Longitudinal speed of sound and shear modulus of crystals that contain germanium

Calculated longitudinal speed of sound and shear modulus for 9 crystals that contain germanium follow. Method: PBE, program: the unnamed code. Calculations of this kind leave open whether each crystal can be made. Some of them exist only on paper.

| crystal | structure | longitudinal speed of sound (km/s) | shear modulus (GPa) |
|---|---|---|---|
| SiGeSnO6 | P1 | 3.890 | 20 |
| HfTiSiGe | Pmma | 4.526 | 36 |
| Y2GeSnO7 | Cm | 5.665 | 38 |
| Ge7Sn | P-43m | 4.547 | 39 |
| Y2HfGeO7 | Cm | 5.625 | 40 |
| Ge4Se3S | Pm-3m | 4.772 | 46 |
| SiGe3 | Cm | 5.489 | 51 |
| Si6GeSn2C3 | Cm | 6.867 | 69 |
| Si3GeN4O2 | P1 | 8.436 | 84 |

Shear modulus ranges from 20 GPa for SiGeSnO6 to 84 GPa for Si3GeN4O2. Crystals with a higher longitudinal speed of sound mostly have a higher shear modulus as well. An exception: Y2GeSnO7 has a higher longitudinal speed of sound than Ge4Se3S (5.665 km/s, 4.772 km/s), while its shear modulus of 38 GPa is lower than the 46 GPa of Ge4Se3S.